### Point defects in crystals that contain tungsten: distance to the site's neighbours, substitution energy and density of states near the Fermi level

For 9 point defects in crystals that contain tungsten, distance to the site's neighbours, substitution energy and density of states near the Fermi level were calculated with PBEsol, using the unnamed code. The table gives the results.

```
crystal   crystal structure                                                             defect  mean distance to neighbours (Å)  substitution energy (eV)  DOS within 0.4 eV of the Fermi level (states/eV per atom)
Rh2WO6             P4_2/mnm                                         Cr-doped, cell of 36 atoms                           1.9087                     1.465                                                       0.35
VWN2                   Imm2                                         Ni-doped, cell of 32 atoms                           2.2042                     2.612                                                       0.42
Ti7WC4                  R3m                                         Cl-doped, cell of 24 atoms                           2.2744                     1.634                                                       0.75
W2MoN3                P-6m2  O-doped, +2% biaxial strain in the (0001) plane, cell of 24 atoms                           2.2773                     0.179                                                       0.53
Nb2WCN2                Amm2                                         Sb-doped, cell of 30 atoms                           2.3867                     5.304                                                       0.15
ZrHfWMo3                R3m                                         Ta-doped, cell of 24 atoms                           2.6927                     0.055                                                       0.57
Rh3W               P6_3/mmc                                         Ta-doped, cell of 24 atoms                           2.7158                    -1.292                                                       0.67
W                       bcc                                         Li-doped, cell of 32 atoms                           2.7336                     1.471                                                       0.44
W2MoSi6                C2/m                                         Bi-doped, cell of 45 atoms                           2.7365                     4.171                                                       0.15
```

Density of states near the Fermi level and substitution energy tend to move in opposite directions. A higher density of states near the Fermi level usually comes with a lower substitution energy. The tendency does not always hold. For Cl-doped Ti7WC4, the density of states near the Fermi level is higher than for O-doped W2MoN3 (0.75 states/eV per atom against 0.53 states/eV per atom), and still its substitution energy is higher (1.634 eV against 0.179 eV). Each defect is neutral, and its energy counts atoms exchanged with the pure elements.